**Effective electron mass and mean nearest-neighbour distance of crystals that contain indium**

Listed here are 8 crystals that contain indium and their effective electron mass and mean nearest-neighbour distance, each value calculated by VASP with PBEsol.

```
crystal,structure,electron mass (mₑ),mean nearest-neighbour distance (Å)
ZnAlInO4,Imma,0.25,1.974
Al3InO4,Amm2,0.99,1.937
Mg2Al3InO8,R-3m,0.34,1.952
Na10In2Se3S5,P1,0.24,2.646
AlGaIn2P4,I-4,0.12,2.408
Al4InN5,R3m,0.28,1.907
Al3GaInP5,Imm2,0.36,2.386
InHO2,Pa-3,0.20,1.458
```

Mean nearest-neighbour distance spans from 1.458 Å for InHO2 to 2.646 Å for Na10In2Se3S5. Here effective electron mass says little about mean nearest-neighbour distance.